Point defects in crystals that contain scandium, density of states near the Fermi level, outward shift of the neighbours, maximum shift of a host atom and defect formation energy

Calculated density of states near the Fermi level, outward shift of the neighbours, maximum shift of a host atom and defect formation energy for 10 point defects in crystals that contain scandium (PBE, VASP).

```
crystal     crystal structure                                                defect  DOS within 0.4 eV of the Fermi level (states/eV per atom)  mean outward shift of neighbours (Å)  max. shift of a host atom (Å)  defect formation energy (eV)
Sc3TiN4                 Pm-3m                   Sc-on-Ti antisite, cell of 32 atoms                                                       0.16                                  0.06                           0.06                        -0.633
ScP                 rock salt                          Sc vacancy, cell of 31 atoms                                                       0.25                                  0.01                           0.03                         6.133
ScVSi2S2                 P4mm                    Si-on-V antisite, cell of 24 atoms                                                       0.32                                  0.02                           0.19                         2.456
ScSb                rock salt                          Sb vacancy, cell of 31 atoms                                                       0.33                                  0.05                           0.05                         2.863
LaScH4                   R-3m             H vacancy (4-fold site), cell of 23 atoms                                                       0.38                                  0.05                           0.05                         1.239
ScTaInC                 P-6m2  In vacancy (next to 6 In and 6 Ta), cell of 31 atoms                                                       0.50                                 -0.01                           0.09                         2.833
ScRuP                   P-62m   P vacancy (next to 3 Ru and 6 Sc), cell of 26 atoms                                                       0.50                                  0.00                           0.19                         4.451
ScNi2Si2               I4/mmm                   Si-on-Ni antisite, cell of 25 atoms                                                       0.52                                  0.12                           0.12                         1.156
ScTaRu2Si2             Pmn2_1     Ta-on-Ru antisite (site 1 of 2), cell of 24 atoms                                                       0.59                                  0.15                           0.29                         1.609
ScCu                CsCl type                   Sc-on-Cu antisite, cell of 32 atoms                                                       0.93                                  0.13                           0.13                         2.258
```

Of all entries, the Sc vacancy in ScP shows the highest defect formation energy (6.133 eV) and the Sc-on-Ti antisite in Sc3TiN4 the lowest (-0.633 eV). The outward shift of the neighbours broadly runs against the defect formation energy: a higher defect formation energy usually comes with a smaller outward shift of the neighbours. The Ta-on-Ru antisite in ScTaRu2Si2 goes against this: its defect formation energy is higher than that of the Sc-on-Ti antisite in Sc3TiN4 (1.609 eV against -0.633 eV), yet its outward shift of the neighbours of 0.15 Å is larger than the 0.06 Å of the Sc-on-Ti antisite in Sc3TiN4. The defect energies are for neutral defects, with atoms exchanged with the pure elements.